### Crystals that contain carbon: longitudinal speed of sound and electron mean free path at 300 K

For 12 crystals that contain carbon, the longitudinal speed of sound and electron mean free path at 300 K were calculated with r2SCAN in the unnamed plane-wave code, and the results are collected in the table.

| crystal | structure | longitudinal speed of sound (km/s) | electron mean free path at 300 K (nm) |
|---|---|---|---|
| HfC | rock salt | 6.3 | 24.9 |
| ZrC | rock salt | 8.4 | 21.1 |
| Ta2MoCN2 | Amm2 | 6.9 | 17.6 |
| ZrTiC2 | P4/mmm | 9.0 | 12.6 |
| NbMo2CN2 | P-6m2 | 8.9 | 11.0 |
| VMoC | P3m1 | 7.8 | 7.8 |
| TaNbC2 | P-4m2 | 6.2 | 6.6 |
| Hf2C | CdI2 type | 4.4 | 6.1 |
| Zr4CN3 | Pm-3m | 8.2 | 6.0 |
| TiNbC2 | P4/mmm | 9.5 | 5.6 |
| Mo2AlC | P-6m2 | 7.3 | 4.4 |
| VWC2 | P-6m2 | 7.5 | 2.1 |

Among these crystals, the longitudinal speed of sound is highest for TiNbC2 and lowest for Hf2C, at 9.5 km/s and 4.4 km/s respectively. The electron mean free path at 300 K does not follow the longitudinal speed of sound in any clear way for these crystals. HfC and TaNbC2 have nearly the same longitudinal speed of sound (6.3 km/s and 6.2 km/s) but clearly different values of the electron mean free path at 300 K: 24.9 nm and 6.6 nm. A mean longitudinal speed of sound of 8.5 km/s is found for the 3 crystals that contain zirconium, against 7.2 km/s for all other entries.